The values below are calculated with SCAN in VASP and cover the Fermi velocity and density of states near the Fermi level of 11 crystals of space group R-3m. Before these calculations, the crystal structures are relaxed with r2SCAN. We take the mean atomic mass from the formula, so it does not depend on the calculations.

```
crystal  mean Fermi velocity (×10⁵ m/s)  mean atomic mass (u)  DOS within 0.2 eV of the Fermi level (states/eV per atom)
W3Mo                                8.3                161.87                                                      0.449
AgPt                                9.0                151.48                                                      0.372
TaW2C                               4.1                140.16                                                      0.570
HgZnTe2                             6.5                130.29                                                      0.585
In2TeS                              7.1                 97.32                                                      0.498
ZrWN2                               6.2                 75.77                                                      0.440
CuAuO2                              3.5                 73.13                                                      0.454
LaNi2Si                             4.7                 71.10                                                      0.593
CoNiSe2                             2.3                 68.89                                                      0.595
CoNiS2                              2.3                 45.44                                                      0.572
CoNiO2                              4.4                 37.41                                                      0.189
```

Averaged over the 3 crystals that contain cobalt, the Fermi velocity is 3.0 ×10⁵ m/s, compared with 6.2 ×10⁵ m/s for the rest. The mean atomic mass mostly increases along with the Fermi velocity: a higher Fermi velocity usually comes with a higher mean atomic mass. Compared with TaW2C, ZrWN2 has a higher Fermi velocity (6.2 ×10⁵ m/s against 4.1 ×10⁵ m/s) but a lower mean atomic mass (75.77 u against 140.16 u), contrary to the trend.